Collected below are the minimum direct gap and density of 11 crystals that contain gallium, obtained from rev-vdW-DF2 calculations carried out with VASP 6.6.1.

```
crystal	minimum direct gap (eV)	density (g/cm³)
GaBN2 (C2/m)	2.4	3.94
NaGaSeS (R3m)	0.9	4.14
Ga3In5S8 (P3m1)	0.8	4.35
GaAlAs2 (P-4m2)	0.9	4.39
Ga2SeS (P-3m1)	1.1	4.45
Ga2TeS (R3m)	0.6	4.73
GaSe (R3m)	0.6	4.96
GaInN2 (P-62m)	0.3	5.05
Ga4In4Se7S (Pm)	0.4	5.11
Ga3SbTe4Se2 (Pm)	0.5	5.88
GaInN2 (Pmmn)	0.3	6.70
```

Where the minimum direct gap is larger, the density is usually lower. A comparison of Ga2SeS with Ga3In5S8 runs the other way. With 1.1 eV against 0.8 eV, the minimum direct gap of Ga2SeS is larger, while its density, 4.45 g/cm³ against 4.35 g/cm³, is higher. Taken together, the 4 crystals that contain indium reach a mean minimum direct gap of 0.5 eV. For the remaining crystals the mean is 1.0 eV. Calculations of this kind do not show whether all of these crystals can be made. Some of them exist only on paper.